Crystals of three elements: computed minimum optical phonon frequency and transverse speed of sound

Collected here are the minimum optical phonon frequency and transverse speed of sound of 8 crystals of three elements, as obtained from PBE calculations in VASP.

```
crystal         structure  min. optical phonon at Γ (cm⁻¹)  transverse speed of sound (km/s)
HfNF                  P-1                            102.4                               2.3
CsHgCl3  cubic perovskite                             35.0                               1.5
Sc3AlSi             Pm-3m                             58.0                               4.0
Sc5InN6               R32                            143.8                               3.9
Si2As2O            Cmc2_1                             72.9                               2.9
Ti2N2O             Cmc2_1                            113.9                               3.3
CsK3Cl4             Pm-3m                             35.1                               1.9
Ag2BrCl            P4/mmm                             28.3                               1.2
```

In most cases, a crystal with a higher transverse speed of sound also has a higher minimum optical phonon frequency. For Sc3AlSi and HfNF the tendency does not hold. With 4.0 km/s, the transverse speed of sound of Sc3AlSi is higher than the 2.3 km/s of HfNF, yet its minimum optical phonon frequency, 58.0 cm⁻¹, is lower than 102.4 cm⁻¹.